Degree of spin polarisation near the Fermi level and maximum atomic spin moment of crystals that contain nickel

For 14 crystals that contain nickel, we calculated the degree of spin polarisation near the Fermi level and maximum atomic spin moment. The calculations used PW91 and were carried out in GPAW. The crystal structures were relaxed beforehand with PBEsol.

\begin{tabular}{lrrr}
\hline
crystal & structure & degree of spin polarisation (\%) & max. spin moment of an atom (μB) \\
\hline
Co2Ni3PdRu2 & Pmm2 & 8.9 & 1.4 \\
ZrCoNiSi2 & I-4m2 & 11.1 & 0.3 \\
MnNi3 & Cu3Au type & 12.2 & 3.0 \\
MnNi2Sn & Heusler & 28.9 & 3.4 \\
MnNi6Pt & P4/mmm & 29.0 & 3.0 \\
Fe3NiO6 & R3 & 35.0 & 1.4 \\
Fe3Ni2 & C2/m & 39.0 & 2.5 \\
MnFeNi3Pd3 & Amm2 & 44.9 & 3.5 \\
FeNi & R-3m & 45.1 & 2.4 \\
Co5Ni2Pt3 & P3m1 & 52.5 & 1.9 \\
FeNi3 & Cu3Au type & 58.4 & 2.8 \\
MnCoNi6 & P4/mmm & 60.1 & 3.1 \\
Ni3Pt & Cu3Au type & 61.4 & 0.7 \\
Co6NiPt & P4/mmm & 69.1 & 1.7 \\
\hline
\end{tabular}

In this table, the maximum atomic spin moment and the degree of spin polarisation near the Fermi level show no clear relation. The maximum atomic spin moment spans a range from 0.3 μB for ZrCoNiSi2 to 3.5 μB for MnFeNi3Pd3. Split the table in two. The 5 crystals that contain manganese average 3.2 μB in maximum atomic spin moment, and the remaining ones average 1.7 μB.